# Effective electron mass, mean nearest-neighbour distance and band gap computed for crystals that contain silver

What follows is a table of effective electron mass, mean nearest-neighbour distance and band gap for 6 crystals that contain silver, computed with PBEsol in VASP 6.6.1.

| crystal | electron mass (mₑ) | mean nearest-neighbour distance (Å) | band gap (eV) |
|---|---|---|---|
| AgAuS (Cmcm) | 0.111 | 2.387 | 0.388 |
| CuAgHgSiS4 (I-4) | 0.113 | 2.260 | 0.393 |
| Ag2BiSbO4 (C2) | 0.744 | 2.050 | 0.775 |
| CsRbAgSbCl6 (F-43m) | 0.349 | 2.852 | 1.106 |
| Cs2TiAg2Se4 (P4_2/mcm) | 0.891 | 2.735 | 1.228 |
| Nb8Ag2O21 (C2/m) | 1.473 | 1.966 | 1.704 |

The effective electron mass and the band gap mostly move together in this table, with a larger effective electron mass usually meaning a larger band gap. The tendency does not hold for Ag2BiSbO4 and CsRbAgSbCl6. Although Ag2BiSbO4 has a larger effective electron mass (0.744 mₑ against 0.349 mₑ), its band gap (0.775 eV) is smaller than that of CsRbAgSbCl6 (1.106 eV). The band gap is largest for Nb8Ag2O21 (1.704 eV) and smallest for AgAuS (0.388 eV).